### Computed values of electron affinity, ionisation energy and band gap for films with (110) faces

This table holds calculated electron affinity, ionisation energy and band gap for 6 films with (110) faces. I ran the calculations in the unnamed code at the HISS+SOC level. For the structures I relied on a prior relaxation with HSE06.

| crystal | crystal structure | film | electron affinity (eV) | ionisation energy (eV) | band gap (eV) |
|---|---|---|---|---|---|
| Bi2SeO6(110) | Ccce | 8.0 Å | 3.84 | 8.1 | 4.225 |
| Mg2SbN3(110) | Cmc2_1 | 15.4 Å | 3.52 | 6.6 | 3.080 |
| CdSiP2(110) | I-42d | 10.0 Å | 4.15 | 6.2 | 2.007 |
| GaAlAs2(110) | I-42d | 10.0 Å | 4.20 | 5.8 | 1.624 |
| GaAlSb2(110) | I-42d | 17.4 Å | 3.90 | 5.1 | 1.194 |
| Ba4P2O(110) | Cmce | 9.7 Å | 1.29 | 2.8 | 1.523 |

Of the crystals listed, Bi2SeO6(110) has the highest ionisation energy (8.1 eV) and Ba4P2O(110) the lowest ionisation energy (2.8 eV). In most pairs of crystals, the one with the higher ionisation energy also has the larger band gap. The tendency does not hold for GaAlSb2(110) and Ba4P2O(110). The ionisation energy of GaAlSb2(110) is higher (5.1 eV against 2.8 eV), but its band gap (1.194 eV) is smaller than that of Ba4P2O(110) (1.523 eV).